We collect here the elastic constant C33 and static permittivity of 12 crystals that contain barium. Each value was computed with PBEsol using the unnamed plane-wave code.

```json
[
  {"crystal": "Ba2SrF6 (P-3m1)", "C33 (GPa)": 102.37, "static relative permittivity": 8.4},
  {"crystal": "Ba5Br8Cl2 (P4/n)", "C33 (GPa)": 23.41, "static relative permittivity": 8.6},
  {"crystal": "BaNa2SiS4 (I-42m)", "C33 (GPa)": 56.69, "static relative permittivity": 10.4},
  {"crystal": "Ba2CdSe2F2 (P-4m2)", "C33 (GPa)": 60.92, "static relative permittivity": 12.2},
  {"crystal": "BaBiAsO6 (P312)", "C33 (GPa)": 107.61, "static relative permittivity": 12.6},
  {"crystal": "BaSrCu2S2F2 (P4mm)", "C33 (GPa)": 103.09, "static relative permittivity": 13.5},
  {"crystal": "Ba3BPO3 (P6_3/mmc)", "C33 (GPa)": 59.33, "static relative permittivity": 16.2},
  {"crystal": "BaO (NiAs type)", "C33 (GPa)": 171.80, "static relative permittivity": 26.5},
  {"crystal": "Ba3TiSn2O9 (P-3m1)", "C33 (GPa)": 297.83, "static relative permittivity": 31.6},
  {"crystal": "Ba2ZrSnO6 (P4/mmm)", "C33 (GPa)": 308.22, "static relative permittivity": 34.8},
  {"crystal": "Ba3Zr2PbO9 (P-3m1)", "C33 (GPa)": 249.48, "static relative permittivity": 55.3},
  {"crystal": "Ba3Zr2TiO9 (P-3m1)", "C33 (GPa)": 293.61, "static relative permittivity": 96.5}
]
```

- Where the elastic constant C33 is higher, the static permittivity is usually higher as well.
- The trend does not hold for Ba2SrF6 relative to BaNa2SiS4. The elastic constant C33 is higher for Ba2SrF6 (102.37 GPa) than for BaNa2SiS4 (56.69 GPa). The static permittivity of Ba2SrF6 (8.4) is nonetheless lower than that of BaNa2SiS4 (10.4).
- At 308.22 GPa, the elastic constant C33 of Ba2ZrSnO6 is the highest in the set. At 23.41 GPa, that of Ba5Br8Cl2 is the lowest.
- The mean elastic constant C33 is 283.77 GPa over the 3 crystals that contain zirconium. Over all other crystals it is 109.23 GPa.